**A computational survey of volume per atom, band gap and density in crystals of space group P6_3mc that contain germanium**

Using the unnamed code at the PBE level, I obtained the volume per atom, band gap and density for 6 crystals of space group P6_3mc that contain germanium, as tabulated below. I list the mean atomic mass for reference. It follows from the chemical formula rather than from the calculations.

| crystal | volume per atom (Å³) | band gap (eV) | mean atomic mass (u) | density (g/cm³) |
|---|---|---|---|---|
| Ge2Sn | 23.73 | 0.00 | 87.99 | 6.158 |
| Ge7Sn | 25.41 | 0.00 | 78.39 | 5.124 |
| LiGeN | 12.38 | 1.45 | 31.19 | 4.184 |
| Si2GeC3 | 11.06 | 2.26 | 27.47 | 4.125 |
| Si5Ge | 20.92 | 0.60 | 35.51 | 2.818 |
| SiGeO4 | 19.24 | 4.04 | 27.45 | 2.369 |

Crystals with a higher mean atomic mass tend to have a higher density as well. An exception: Si5Ge has a higher mean atomic mass than LiGeN (35.51 u against 31.19 u), yet its density of 2.818 g/cm³ is lower than the 4.184 g/cm³ of LiGeN. Although the atoms of Si5Ge are heavier, it is the less dense of the two, because they take up more room: 20.92 Å³ per atom against 12.38 Å³ for LiGeN. Since density is the mean atomic mass divided by the volume per atom, this larger volume fully accounts for the result. Ge2Sn shows the highest density in the table, 6.158 g/cm³, while SiGeO4 shows the lowest, 2.369 g/cm³. Although the mean atomic mass of Si2GeC3 (27.47 u) is close to that of SiGeO4 (27.45 u), their densities differ markedly, at 4.125 g/cm³ and 2.369 g/cm³. PBE usually gives volumes slightly larger than measured, and hence densities slightly too low.